Effective hole mass and minimum direct gap for a set of crystals of three elements

We consider 8 crystals of three elements. Their effective hole mass and minimum direct gap, given in the table, are results of MGGAC calculations carried out in VASP 6.6.1. It should be mentioned that the crystal structures had been relaxed with r2SCAN before these values were calculated. The mean atomic mass requires no calculation of the kind described above, since it is fixed by the formula.

| crystal | mean atomic mass (u) | hole mass (mₑ) | minimum direct gap (eV) |
|---|---|---|---|
| Cd5Se4S (R3m) | 91 | 0.39 | 1.8 |
| TiSnBr6 (Fm-3m) | 81 | 0.30 | 1.5 |
| Mg4BeSe5 (I-4) | 50 | 0.61 | 4.4 |
| BeCd2Se3 (P3m1) | 78 | 0.46 | 2.1 |
| TiSnF6 (Fm-3m) | 35 | 0.69 | 2.5 |
| Al5InP6 (P3m1) | 36 | 0.46 | 2.8 |
| Zn3Te2S (P3m1) | 81 | 0.33 | 1.4 |
| Al3AsP2 (Imm2) | 36 | 0.43 | 2.4 |

A general tendency may be observed here: the larger the effective hole mass, the larger, as a rule, the minimum direct gap. The tendency does not hold in every case. Compare BeCd2Se3 and Al3AsP2: the former has the larger effective hole mass (0.46 mₑ against 0.43 mₑ), but its minimum direct gap is smaller (2.1 eV against 2.4 eV). The largest effective hole mass in the table belongs to TiSnF6 (0.69 mₑ), the smallest to TiSnBr6 (0.30 mₑ).